Calculations with PBEsol in FLEUR MaX-R8.1 provide the band gaps of the 10 crystals of space group Imm2 gathered in the table below. Unlike the other columns, the mean atomic mass requires no calculation of this kind, since it is fixed by the formula alone.

| crystal | mean atomic mass (u) | band gap (eV) |
|---|---|---|
| HfTiW2Mo2 | 131.0 | 0.0 |
| WMo3N2 | 83.3 | 0.0 |
| In3AsP2 | 80.2 | 0.2 |
| HfTaNb2Si8 | 64.2 | 0.0 |
| Co3Ni | 58.9 | 0.0 |
| HfTiNb2Si8 | 53.1 | 0.0 |
| Al2Ga3As2P3 | 50.6 | 1.3 |
| SiGe | 50.4 | 0.4 |
| YScAlN3 | 33.8 | 0.5 |
| Al2BP3 | 26.3 | 0.7 |

A mean band gap of 0.8 eV is found for the 3 crystals that contain aluminium, and of 0.1 eV for the rest. Comparing the band gap with the mean atomic mass, one finds that a larger band gap goes with a lower mean atomic mass in most of the table. Compare In3AsP2 and HfTiNb2Si8. Although the band gap of In3AsP2 is larger (0.2 eV against 0.0 eV), its mean atomic mass (80.2 u) is higher than the 53.1 u of HfTiNb2Si8. Whether all of these crystals can be made is not something these calculations can tell, and several of them are known only on paper.